The table lists the density of states near the Fermi level and degree of spin polarisation near the Fermi level of 9 crystals that contain boron. All values were calculated with r2SCAN in VASP.

| crystal | structure | DOS within 0.2 eV of the Fermi level (states/eV per atom) | degree of spin polarisation (%) |
|---|---|---|---|
| PrB6 | Pm-3m | 0.80 | 90.75 |
| Cr3TlB4 | Pmmm | 0.51 | 40.91 |
| FeB | Cmcm | 0.48 | 48.88 |
| Fe2B | I4/mcm | 0.47 | 52.63 |
| Fe3NiB4 | Imm2 | 0.46 | 0.44 |
| Fe2MoB4 | Immm | 0.44 | 30.97 |
| Fe2NiPtB4 | Pm | 0.33 | 7.30 |
| MnB | Cmcm | 0.32 | 10.93 |
| AlInFe4B4 | Cmmm | 0.17 | 34.76 |

There is a trend between the density of states near the Fermi level and the degree of spin polarisation near the Fermi level. Crystals with a higher density of states near the Fermi level mostly show a higher degree of spin polarisation near the Fermi level. Fe3NiB4 and AlInFe4B4 break the pattern. The density of states near the Fermi level is 0.46 states/eV per atom for Fe3NiB4 and 0.17 states/eV per atom for AlInFe4B4. The degree of spin polarisation near the Fermi level is 0.44 % for Fe3NiB4 and 34.76 % for AlInFe4B4, so that of Fe3NiB4 is lower. The degree of spin polarisation near the Fermi level ranges from 0.44 % for Fe3NiB4 to 90.75 % for PrB6.